# Computed lattice parameter a and maximum zone-centre phonon frequency without LO shift of crystals of space group P3m1 that contain carbon

All values in the table below are results of calculations with PBEsol in Quantum ESPRESSO 7.5. They give the lattice parameter a and maximum zone-centre phonon frequency without LO shift of 8 crystals of space group P3m1 that contain carbon.

| crystal | a (Å) | max. phonon at Γ, no LO shift (cm⁻¹) |
|---|---|---|
| SrMg2CO | 3.73 | 499 |
| WMoSiC | 2.96 | 619 |
| Ga2CO | 3.30 | 657 |
| ZrTaCN | 3.06 | 722 |
| TiTaCN | 2.96 | 748 |
| NbSi2C3 | 3.15 | 780 |
| ZrSi5C6 | 3.15 | 917 |
| HfSi5C6 | 3.15 | 924 |

For the crystals in the table, the lattice parameter a does not follow the maximum zone-centre phonon frequency without LO shift in any evident way.